I ran LDA calculations in SIESTA for 10 crystals that contain tellurium and collected their band gaps in the table below. Before these calculations I had relaxed all crystal structures with r2SCAN. The mean atomic mass needs no calculation beyond the formula itself.

```
crystal	structure	band gap (eV)	mean atomic mass (u)
GaSbTeS2	Imm2	0.000	77
Cd4TeSeS2	Pmm2	0.314	90
MgTe	rock salt	0.326	76
In2TeSe	R-3m	0.000	109
HgPt2Te3	P-3m1	0.000	162
Sc2GeTe3Se	Imm2	0.231	89
Zn7HgTe8	Pm	0.728	105
SnAs2Te4	I-4m2	0.000	111
GaAsTeS2	Imm2	0.000	67
GaBiTeS2	Imm2	0.864	94
```

The mean atomic mass and the band gap do not appear to be related in any clear way here.